Refractive index, mean nearest-neighbour distance and birefringence for a set of crystals that contain oxygen

The table below lists the refractive index, mean nearest-neighbour distance and birefringence of 9 crystals that contain oxygen, all calculated with PBE in VASP.

| crystal | long-wavelength refractive index | mean nearest-neighbour distance (Å) | birefringence, extraordinary less ordinary index |
|---|---|---|---|
| LiTaO3 (R3c) | 2.25 | 1.96 | 0.0222 |
| Li4SO (P4/mmm) | 1.90 | 2.19 | 0.0095 |
| Hf3GeO8 (P-43m) | 2.22 | 1.97 | 0.0000 |
| ZrHf3O8 (P-43m) | 2.29 | 2.10 | 0.0000 |
| NaLi3O2 (Pn-3m) | 1.73 | 2.15 | 0.0000 |
| TaNbB2O8 (I-4m2) | 2.36 | 1.58 | -0.0106 |
| ZrHfO4 (I-4m2) | 2.06 | 2.07 | -0.0335 |
| Zr3HfO8 (I-42m) | 2.32 | 2.07 | -0.1477 |
| LaLu3Cl4O4 (I4mm) | 1.97 | 2.49 | -0.1817 |

The refractive index and the mean nearest-neighbour distance broadly run against each other here: where the first is higher, the second is usually smaller. The trend breaks for ZrHf3O8 relative to Hf3GeO8, where a higher refractive index (2.29 rather than 2.22) comes with a mean nearest-neighbour distance that is larger, namely 2.10 Å rather than 1.97 Å. LaLu3Cl4O4 has the largest mean nearest-neighbour distance in the table at 2.49 Å, while TaNbB2O8 has the smallest at 1.58 Å.